In the following table, 17 crystals that contain arsenic are compared by their formation energy and volume per atom, as calculated with PBE in GPAW.

| crystal | structure | formation energy (eV/atom) | volume per atom (Å³) |
|---|---|---|---|
| B2SbAs | R3m | 0.23 | 16.1 |
| TaNb2AsP2 | Cm | -0.89 | 16.5 |
| NiAsSe | P2_13 | -0.29 | 16.9 |
| NiAs | P6_3/mmc | -0.02 | 17.3 |
| Cu2PbAsP | P4mm | 0.07 | 21.4 |
| Al3AsP2 | Cmc2_1 | -0.58 | 21.8 |
| Ga4AsP3 | Amm2 | -0.39 | 21.9 |
| Zn2HgAsP | P4mm | 0.08 | 22.1 |
| Al7Ga2As6P3 | Cm | -0.48 | 22.7 |
| AlInAsP | Pm | -0.39 | 24.8 |
| GaIn2As3 | P3m1 | -0.25 | 27.6 |
| In2AsP | Cm | -0.25 | 27.8 |
| KTiAsCl2 | P-6m2 | -1.24 | 28.2 |
| Ca4Cd4As3PCl4 | P-6m2 | -1.08 | 28.9 |
| In4SbAs2P | Pm | -0.20 | 30.1 |
| GaInBiAs | Pmm2 | -0.09 | 31.3 |
| CdSnBiAs | R3m | -0.04 | 34.0 |

The volume per atom and the formation energy of these crystals show no evident connection. Among these crystals, B2SbAs shows the highest formation energy (0.23 eV/atom), while KTiAsCl2 shows the lowest (-1.24 eV/atom).